# Calculated band gap, ionisation energy and electron affinity for films that contain oxygen

For 11 films that contain oxygen, the band gap, ionisation energy and electron affinity were calculated with HSEsol in the unnamed code. The results are listed in the table below. All calculations used structures previously relaxed with r2SCAN.

| crystal | crystal structure | film | band gap (eV) | ionisation energy (eV) | electron affinity (eV) |
|---|---|---|---|---|---|
| Cs2O(11-20) | R-3m | 4.1 Å | 1.7 | 2.59 | 0.919 |
| MgZn4O5(100) | C2/m | 8.7 Å | 0.8 | 5.52 | 4.683 |
| MgZnO2(010) | C2/m | 6.0 Å | 2.6 | 5.79 | 3.233 |
| MgTiO3(0001) | R-3 | 4.6 Å | 5.0 | 5.99 | 0.966 |
| CdO(001) | P4_2/mnm | 7.2 Å | 1.8 | 6.60 | 4.832 |
| Mg3Zn2CdO6(10-10) | P31m | 5.0 Å | 3.6 | 6.90 | 3.341 |
| TiZnO3(0001) | R-3 | 4.6 Å | 4.5 | 6.97 | 2.449 |
| LiNbO3(001) | C2/c | 14.7 Å | 4.1 | 7.22 | 3.119 |
| TaVO5(010) | P2_1/m | 5.6 Å | 3.6 | 8.01 | 4.451 |
| ThSiO4(110) | I4_1/amd | 7.6 Å | 5.6 | 8.07 | 2.450 |
| NaIO4(001) | I4_1/a | 11.4 Å | 4.0 | 9.59 | 5.567 |

- The band gap is largest for ThSiO4(110) (5.6 eV) and smallest for MgZn4O5(100) (0.8 eV).
- There is a general tendency for the band gap to be larger where the ionisation energy is higher.
- TaVO5(010) and MgTiO3(0001) run against this tendency. Although the ionisation energy of TaVO5(010) is higher, 8.01 eV as against 5.99 eV, its band gap (3.6 eV) is smaller than that of MgTiO3(0001) (5.0 eV).
- With ionisation energies of 8.01 eV and 8.07 eV, TaVO5(010) and ThSiO4(110) are almost equal in ionisation energy. Their band gaps, 3.6 eV and 5.6 eV, are not.